**Calculated maximum atomic spin moments for crystals that contain iron**

This table gives computed maximum atomic spin moments for 7 crystals that contain iron. The calculations used rev-vdW-DF2 as implemented in VASP. All structures had been relaxed with PBE before these calculations. Unlike the other columns, the mean atomic mass comes from the formula.

```
crystal             mean atomic mass (u)  max. spin moment of an atom (μB)
Fe5Co3Pt2 (P4/mmm)                    85                              3.00
Fe5Co2Pd3 (P4/mmm)                    72                              2.96
Fe7Ge4 (P-6m2)                        62                              2.30
ZrFe3Mo3Ge6 (Cmm2)                    76                              2.16
FeGe (P6/mmm)                         64                              1.38
FeB (Cmcm)                            33                              1.33
KFe2As2 (I4/mmm)                      60                              0.89
```

At 3.00 μB, Fe5Co3Pt2 shows the largest maximum atomic spin moment of the set. KFe2As2 shows the smallest, with 0.89 μB. We observe a positive trend between the mean atomic mass and the maximum atomic spin moment. Exceptions may occur. The trend does not hold for ZrFe3Mo3Ge6 and Fe5Co2Pd3. ZrFe3Mo3Ge6 has a mean atomic mass of 76 u, which is higher than the 72 u of Fe5Co2Pd3. Its maximum atomic spin moment of 2.16 μB is still smaller than the 2.96 μB of Fe5Co2Pd3.